## Net spin moment per atom and formation energy of crystals of space group P2 that contain oxygen, calculated

We calculated net spin moment per atom and formation energy for 11 crystals of space group P2 that contain oxygen. The runs used PBEsol in Quantum ESPRESSO. Results are in the table. Mean atomic mass is included for reference. It is derived from the formula alone.

```
crystal,mean atomic mass (u),net moment per atom (μB),formation energy (eV/atom)
Hf2TiTaO8,59.5,0.07,-3.238
Hf2TiNbO8,52.1,0.06,-3.191
Hf2TiVO8,48.6,0.08,-3.135
ZrHfTiMoO8,45.1,0.16,-2.943
HfTiV2O8,38.0,0.17,-2.846
ZrHfNbMoO8,48.9,0.24,-2.812
HfTiVWO8,49.1,0.23,-2.716
HfNbVMoO8,45.5,0.33,-2.563
HfV2MoO8,42.0,0.31,-2.512
VSn3O8,44.6,0.08,-1.867
MnCoW2O8,50.8,0.64,-1.841
```

The net spin moment per atom of MnCoW2O8 is the largest in the set (0.64 μB). The net spin moment per atom of Hf2TiNbO8 is the smallest (0.06 μB). The trend is positive. Crystals whose formation energy is higher usually show a larger net spin moment per atom. The trend fails for VSn3O8 and ZrHfNbMoO8. Of the two, VSn3O8 has the higher formation energy, at -1.867 eV/atom against -2.812 eV/atom. Yet its net spin moment per atom of 0.08 μB is smaller than the 0.24 μB of ZrHfNbMoO8.